**Minimum direct gap and electronic permittivity of crystals of space group P-4m2 that contain oxygen**

The following table reports the minimum direct gap and electronic permittivity of 9 crystals of space group P-4m2 that contain oxygen. All values were computed at the PBE level with VASP.

```
crystal    minimum direct gap (eV)  electronic relative permittivity
ZrHfO4                       4.337                             5.256
YTaO4                        2.793                             5.815
ZrTiO4                       2.404                             6.845
ScTaO4                       2.881                             6.030
HfTiO4                       2.394                             6.624
HfSnO4                       1.886                             5.259
MgZnO2                       1.889                             3.770
LaTaO4                       2.672                             6.085
Zr2HfSiO8                    1.642                             5.375
```

In the present data, the electronic permittivity gives no reliable indication of the minimum direct gap. Of all entries, ZrHfO4 shows the largest minimum direct gap, 4.337 eV, and Zr2HfSiO8 the smallest, 1.642 eV.